# Survey of mean nearest-neighbour distance and density of states near the Fermi level across crystals that contain tin

The mean nearest-neighbour distance and density of states near the Fermi level tabulated here were calculated for 13 crystals that contain tin. The calculations used r2SCAN and were run in VASP. Of the quantities tabulated, only the mean atomic mass is obtained from the formula rather than calculated.

```
crystal    structure  mean atomic mass (u)  mean nearest-neighbour distance (Å)  DOS within 0.2 eV of the Fermi level (states/eV per atom)
Si3GeSn2        P3m1                    66                               2.4785                                                       0.20
Cu4SnP4        P-43m                    55                               2.3058                                                       0.46
Ag2Sn3         P-3m1                   114                               2.8758                                                       0.42
Pt4SiSn3          Pm                   146                               2.5766                                                       0.25
AlSn            P3m1                    73                               2.9008                                                       0.48
InAu4Sn           R3                   170                               2.8243                                                       0.30
Cu2PdSn        F-43m                    88                               2.6827                                                       0.30
Ta3Sn     Cu3Au type                   165                               2.9783                                                       0.91
Si3Sn4C         P3m1                    71                               2.4335                                                       0.27
Ni3Sn       P6_3/mmc                    74                               2.5408                                                       0.57
BaSn2AsP        P4mm                    96                               2.7989                                                       0.49
Ge5Sn3            Pm                    90                               2.5705                                                       0.08
CuPd2Sn      Heusler                    99                               2.7173                                                       0.37
```

Crystals with a higher mean atomic mass tend, on the whole, to have a larger mean nearest-neighbour distance as well. An exception is Pt4SiSn3 compared with AlSn: although the mean atomic mass of Pt4SiSn3 is higher (146 u against 73 u), its mean nearest-neighbour distance is smaller (2.5766 Å against 2.9008 Å). In terms of mean nearest-neighbour distance, Ta3Sn (2.9783 Å) and Cu4SnP4 (2.3058 Å) mark the two ends of the range.